Table of crystals of space group P4/mmm that contain chlorine with elastic constant C12 and longitudinal speed of sound

Below are elastic constant C12 and longitudinal speed of sound for 10 crystals of space group P4/mmm that contain chlorine. All numbers come from our own PBEsol calculations in VASP.

```
crystal     C12 (GPa)  longitudinal speed of sound (km/s)
MgZr2P3Cl          97                                6.41
MgZr2As3Cl         91                                5.32
BaSrPCl            36                                4.23
BaSrSbCl           30                                3.49
BaSrBiCl           29                                3.08
KNaCl2             20                                4.23
Cs2YAgCl6          16                                3.14
BaNa4S2Cl2         15                                3.77
K2PtCl4             6                                2.70
K2NiCl4             4                                3.36
```

We see a general tendency for a higher longitudinal speed of sound to go with a higher elastic constant C12. Compare BaNa4S2Cl2 with BaSrBiCl: the longitudinal speed of sound of BaNa4S2Cl2 is higher (3.77 km/s against 3.08 km/s), and still its elastic constant C12 is lower, at 15 GPa against 29 GPa. The comparison of KNaCl2 with BaSrSbCl yields a further exception. Here KNaCl2 shows the higher longitudinal speed of sound, 4.23 km/s against 3.49 km/s for BaSrSbCl, and still its elastic constant C12 is lower, namely 20 GPa rather than 30 GPa. Among these crystals, MgZr2P3Cl shows the highest elastic constant C12 (97 GPa), while K2NiCl4 shows the lowest (4 GPa).